Calculations with HSE06 in the unnamed code gave the distance to the site's neighbours and substitution energy listed here. The table holds 12 hafnium-doped crystals.

| crystal | crystal structure | defect | mean distance to neighbours (Å) | substitution energy (eV) |
|---|---|---|---|---|
| TiAg | P4/nmm | Hf-doped, cell of 32 atoms | 2.922 | 0.10 |
| TiAl3 | Cu3Au type | Hf-doped, cell of 32 atoms | 2.843 | 0.09 |
| AlNi | CsCl type | Hf-doped, cell of 32 atoms | 2.705 | 3.23 |
| Ta2Ni3 | P4/nmm | Hf-doped, cell of 40 atoms | 2.636 | -0.41 |
| NiSi2 | fluorite | Hf-doped, cell of 24 atoms | 2.612 | 3.00 |
| TiSe | NiAs type | Hf-doped, cell of 36 atoms | 2.636 | 0.12 |
| Ru | hcp | Hf-doped, cell of 36 atoms | 2.722 | -0.59 |
| Ti2In5 | P4/mbm | Hf-doped, cell of 28 atoms | 3.050 | -0.06 |
| TiAlCu2 | Heusler | Hf-doped, cell of 32 atoms | 2.677 | -0.06 |
| Zr2PtIr3Si4 | P-4m2 | Hf-doped, cell of 30 atoms | 3.100 | 0.41 |
| Ti5Se4 | I4/m | Hf-doped, cell of 27 atoms | 2.722 | 0.32 |
| VB2 | P6/mmm | Hf-doped, cell of 24 atoms | 2.355 | 0.22 |

The distance to the site's neighbours ranges from 2.355 Å for Hf-doped VB2 to 3.100 Å for Hf-doped Zr2PtIr3Si4. Is distance to the site's neighbours related to substitution energy in this table? Not in any clear way.